We ran PET-OMat-S calculations in UPET for 15 crystals of three elements. The table gives the resulting mean nearest-neighbour distance and formation energy for each of them.

| crystal | mean nearest-neighbour distance (Å) | formation energy (eV/atom) |
|---|---|---|
| TiCoP (half-Heusler) | 2.358 | -1.0162 |
| MgZn4S5 (R3m) | 2.366 | -0.9318 |
| LiAl2Rh (Heusler) | 2.611 | -0.7045 |
| NbCrN2 (R-3m) | 2.104 | -0.6884 |
| Li2AgP (P6_3/mmc) | 2.513 | -0.5112 |
| Co8Si7Ge (Pm) | 2.288 | -0.4660 |
| Cu5AuCl6 (R3) | 2.322 | -0.4310 |
| Al4CuRu (P4/mmm) | 2.523 | -0.2592 |
| In3Ni2Au (Cmmm) | 2.687 | -0.1820 |
| Nb2W3Mo3 (R-3m) | 2.776 | -0.0563 |
| Ni3Pt3As2 (P-4m2) | 2.618 | -0.0546 |
| Mg3AsH3 (Pm-3m) | 2.470 | -0.0462 |
| In3P2N (I-4m2) | 2.409 | -0.0367 |
| Ta3NbGe4 (Pmmm) | 2.629 | 0.0573 |
| GeSn2N4 (P2_1/m) | 1.940 | 0.1699 |

Knowing the formation energy of a crystal here does not tell you much about its mean nearest-neighbour distance. Looking at the formation energy column, the values range from -1.0162 eV/atom for TiCoP up to 0.1699 eV/atom for GeSn2N4.